## Density of states near the Fermi level and formation energy for a set of crystals that contain titanium

For 12 crystals that contain titanium, the density of states near the Fermi level and formation energy were calculated with PBE, using VASP 6.6.1. The values are collected below.

| crystal | DOS within 0.2 eV of the Fermi level (states/eV per atom) | formation energy (eV/atom) |
|---|---|---|
| Ti2CoMo (P2/m) | 1.018 | -0.087 |
| Sc2TiAlO6 (P4/mmm) | 0.337 | -2.785 |
| HfTiNi2Si4 (Pm) | 0.575 | -0.422 |
| TiAlRh2 (P4/mmm) | 0.844 | -0.924 |
| TiGaO3 (cubic perovskite) | 0.351 | -1.917 |
| Hf2TiC2N (P3m1) | 0.216 | -1.241 |
| TiTaNb2C3 (R3m) | 0.520 | -0.655 |
| Ti4C3 (R-3m) | 0.778 | -0.553 |
| TiV2WN4 (Pmm2) | 0.147 | -1.098 |
| TiFeH2 (Pmma) | 0.715 | -0.246 |
| TiW3 (P2/m) | 0.919 | -0.059 |
| SrTiSnPbS6 (F-43m) | 0.275 | -0.745 |

Of the crystals in the table, TiW3 has the highest formation energy, -0.059 eV/atom, and Sc2TiAlO6 the lowest, -2.785 eV/atom. The density of states near the Fermi level and the formation energy tend to go together. A higher density of states near the Fermi level usually comes with a higher formation energy. One case against the tendency: Sc2TiAlO6 has a density of states near the Fermi level of 0.337 states/eV per atom and TiV2WN4 one of 0.147 states/eV per atom, but the formation energy of Sc2TiAlO6 (-2.785 eV/atom) is lower than that of TiV2WN4 (-1.098 eV/atom).